The following table contains the effective hole mass and mean nearest-neighbour distance of 15 crystals that contain tellurium. All values are calculated, using PBEsol in VASP 6.6.1. These results do not indicate whether every crystal listed can be prepared, and some are purely hypothetical.

| crystal | structure | hole mass (mₑ) | mean nearest-neighbour distance (Å) |
|---|---|---|---|
| CaScBiTe2Se2 | P2/m | 0.39 | 2.814 |
| NbAg3Te3S | R3m | 0.38 | 2.522 |
| Li2AlGaTe4 | I-4 | 0.38 | 2.651 |
| ZnHgSnTe3 | Cm | 0.47 | 2.722 |
| Y8Te3SO8 | P4/mmm | 0.46 | 2.442 |
| TaAu3Te2Se2 | Cmm2 | 0.30 | 2.568 |
| Mg6TeSe4S | P3m1 | 0.48 | 2.558 |
| K2TeCl6 | Fm-3m | 1.74 | 2.762 |
| ZnGa2Te2Se2 | C2 | 0.19 | 2.497 |
| LiInTe2 | I-42d | 0.34 | 2.746 |
| KLuTe2 | R-3m | 0.28 | 3.130 |
| LaTeF | P4/nmm | 0.38 | 2.807 |
| Pb5Te4S | C2/m | 0.11 | 3.139 |
| CsLuCdTe3 | Cmcm | 0.31 | 3.001 |
| AlInAg2Te4 | I-4 | 0.18 | 2.686 |

The mean nearest-neighbour distance ranges from 2.442 Å for Y8Te3SO8 to 3.139 Å for Pb5Te4S. The effective hole mass and the mean nearest-neighbour distance do not appear to be related in any clear way here.